Computed density of states near the Fermi level, volume per atom and maximum zone-centre phonon frequency without LO shift for a set of crystals that contain indium

This table gathers calculated values of the density of states near the Fermi level, volume per atom and maximum zone-centre phonon frequency without LO shift for 7 crystals that contain indium. All of them come from PBE calculations run in VASP.

| crystal | DOS within 0.2 eV of the Fermi level (states/eV per atom) | volume per atom (Å³) | max. phonon at Γ, no LO shift (cm⁻¹) |
|---|---|---|---|
| AlInO3 (cubic perovskite) | 0.26 | 10.268 | 758.88 |
| LiInAg2 (Heusler) | 0.29 | 18.316 | 278.31 |
| AlInCu (half-Heusler) | 0.33 | 18.875 | 205.03 |
| AlInPd (half-Heusler) | 0.39 | 20.095 | 199.89 |
| In3NiAg (P3m1) | 0.29 | 20.744 | 191.03 |
| ZnIn2 (I4/mcm) | 0.40 | 23.277 | 144.79 |
| LiInSe (P4/mmm) | 0.36 | 25.903 | 273.27 |

The two properties tend to move in opposite directions: where the density of states near the Fermi level is higher, the maximum zone-centre phonon frequency without LO shift is usually lower. The comparison between LiInSe and In3NiAg departs from this pattern, since LiInSe has the higher density of states near the Fermi level, 0.36 states/eV per atom against 0.29 states/eV per atom, while its maximum zone-centre phonon frequency without LO shift is higher, 273.27 cm⁻¹ against 191.03 cm⁻¹.